### Maximum atomic spin moment, degree of spin polarisation near the Fermi level and density for a set of crystals that contain cobalt

For 7 crystals that contain cobalt, we calculated the maximum atomic spin moment, degree of spin polarisation near the Fermi level and density with PBEsol, using CP2K, and collect the results in the following table.

<table>
<tr><th>crystal</th><th>structure</th><th>max. spin moment of an atom (μB)</th><th>degree of spin polarisation (%)</th><th>density (g/cm³)</th></tr>
<tr><td>Co5Si3Ge2</td><td>P2/m</td><td>0.6</td><td>18.1</td><td>7.7</td></tr>
<tr><td>CoAs</td><td>wurtzite</td><td>0.5</td><td>32.8</td><td>7.7</td></tr>
<tr><td>CoCu</td><td>CsCl type</td><td>1.5</td><td>60.5</td><td>9.2</td></tr>
<tr><td>CoPt</td><td>P4/mmm</td><td>2.0</td><td>64.0</td><td>16.1</td></tr>
<tr><td>CoPd</td><td>R-3m</td><td>2.0</td><td>73.1</td><td>10.6</td></tr>
<tr><td>CoPt</td><td>CsCl type</td><td>2.1</td><td>86.8</td><td>16.0</td></tr>
<tr><td>CoO</td><td>rock salt</td><td>2.7</td><td>88.2</td><td>6.7</td></tr>
</table>

No clear trend links the maximum atomic spin moment to the density in this table.